## Band gap and mean nearest-neighbour distance across crystals of space group P-3

We calculated the band gap and mean nearest-neighbour distance of 11 crystals of space group P-3. The method was r2SCAN, and the runs were done in VASP.

| crystal | band gap (eV) | mean nearest-neighbour distance (Å) |
|---|---|---|
| Li14P2N6O3 | 4.52 | 1.8511 |
| Ba3Si6N2O12 | 5.33 | 1.7736 |
| Sr3Si6N2O12 | 5.23 | 1.7571 |
| La2Br3Cl3 | 3.94 | 2.9846 |
| CaMg4PbS6O24 | 5.61 | 1.5843 |
| K3NaTe2O6 | 3.94 | 2.1446 |
| CsW3Cl9 | 0.00 | 2.5105 |
| K2TeO3 | 3.89 | 2.1617 |
| K3NaW2O6 | 2.52 | 2.0925 |
| K3NaSe2O6 | 4.82 | 2.0353 |
| ZnSiCl6 | 2.20 | 2.2470 |

The mean nearest-neighbour distance and the band gap tend to go opposite ways. A larger mean nearest-neighbour distance usually comes with a smaller band gap. There can be exceptions. Not every pair follows this. For La2Br3Cl3, the mean nearest-neighbour distance is 2.9846 Å, above the 2.0925 Å of K3NaW2O6. But the band gap of La2Br3Cl3 is 3.94 eV, which is larger than the 2.52 eV of K3NaW2O6.